## Crystals of two elements compared by volume per atom and density of states near the Fermi level

For 9 crystals of two elements we calculated volume per atom and density of states near the Fermi level with PBE, using VASP, and collected the results in the table.

| crystal | structure | volume per atom (Å³) | DOS within 0.2 eV of the Fermi level (states/eV per atom) |
|---|---|---|---|
| Si7Ge | R3 | 18.80 | 0.10 |
| Si3C | C2 | 15.10 | 0.25 |
| CdAu4 | R-3m | 18.49 | 0.30 |
| TaW7 | P-4m2 | 16.64 | 0.44 |
| TcN | Pm-3m | 10.92 | 0.66 |
| MnN | NiAs type | 8.42 | 0.77 |
| Cu3Pt7 | C2 | 14.75 | 1.20 |
| MnNi3 | P4/mmm | 11.18 | 1.83 |
| HoS | rock salt | 21.69 | 2.46 |

We see no clear relation between the volume per atom and the density of states near the Fermi level here. The density of states near the Fermi level ranges from 0.10 states/eV per atom for Si7Ge up to 2.46 states/eV per atom for HoS.